Calculated defect formation energy, maximum shift of a host atom and maximum gap near the Fermi level of sulfur vacancies

The table lists defect formation energy, maximum shift of a host atom and maximum gap near the Fermi level for 12 sulfur vacancies. All values were calculated with r2SCAN+D3(BJ) in the unnamed plane-wave code.

| crystal | crystal structure | defect | defect formation energy (eV) | max. shift of a host atom (Å) | max. gap near the Fermi level (eV) |
|---|---|---|---|---|---|
| WMo3S8 | Imm2 | S vacancy (site 2 of 4), cell of 23 atoms | 3.400 | 0.037 | 0.248 |
| W2Mo2Se3S5 | P3m1 | S vacancy (site 4 of 5), cell of 35 atoms | 3.656 | 0.048 | 0.394 |
| W3MoS8 | P-6m2 | S vacancy (site 2 of 4), cell of 47 atoms | 3.571 | 0.050 | 0.512 |
| Mo2SeS3 | Pm | S vacancy (site 1 of 3), cell of 35 atoms | 3.400 | 0.091 | 0.557 |
| Ga3InSe2S2 | P3m1 | S vacancy (next to 3 Ga), cell of 31 atoms | 3.763 | 0.097 | 0.590 |
| GaIn3Se3S | P3m1 | S vacancy, cell of 31 atoms | 2.910 | 0.226 | 0.615 |
| LuHS | P4/nmm | S vacancy, cell of 23 atoms | 4.470 | 0.059 | 1.000 |
| NbReMoS6 | – | S vacancy (next to 2 Mo and 1 Nb), sheet, cell of 26 atoms | 3.082 | 0.075 | 1.006 |
| Mo2SBr2 | Cmcm | S vacancy (4-fold site), cell of 29 atoms | 3.417 | 0.165 | 1.328 |
| Zn7CdS8 | P3m1 | S vacancy (site 8 of 8), cell of 47 atoms | 3.801 | 0.845 | 1.668 |
| RbInS2 | I4/mcm | S vacancy, cell of 31 atoms | 2.978 | 0.240 | 1.834 |
| Zn2SeS | P3m1 | S vacancy, cell of 35 atoms | 4.374 | 0.760 | 1.901 |

At 1.901 eV, the maximum gap near the Fermi level of the S vacancy in Zn2SeS is the largest here. The maximum gap near the Fermi level of the S vacancy in WMo3S8, 0.248 eV, is the smallest. In general, the larger the maximum gap near the Fermi level, the larger the maximum shift of a host atom. One exception is the S vacancy in LuHS against the S vacancy in Mo2SeS3. The S vacancy in LuHS has the larger maximum gap near the Fermi level (1.000 eV against 0.557 eV), but its maximum shift of a host atom is smaller: 0.059 Å against 0.091 Å. The mean maximum gap near the Fermi level is 0.385 eV for the 3 crystals that contain tungsten and 1.167 eV for the rest.

Defect energies are for neutral defects. Atoms are taken from or given to the pure elements.